**Crystals of space group P4_2/mnm: calculated lattice parameter a and band gap**

For 6 crystals of space group P4_2/mnm, the lattice parameter a and band gap were calculated with RPBE using SIESTA 5.4.2, and the values are given below.

```
crystal  a (Å)  band gap (eV)
VO2      4.619            0.0
TiO2     4.677            1.8
HfO2     4.898            3.9
ZrO2     4.928            3.4
NbO2     4.992            0.0
ZnO      5.686            1.1
```

The lattice parameter a does not follow the band gap in any clear way here. A steady rise of the band gap is found down the group in the series TiO2 1.8 eV, ZrO2 3.4 eV, HfO2 3.9 eV.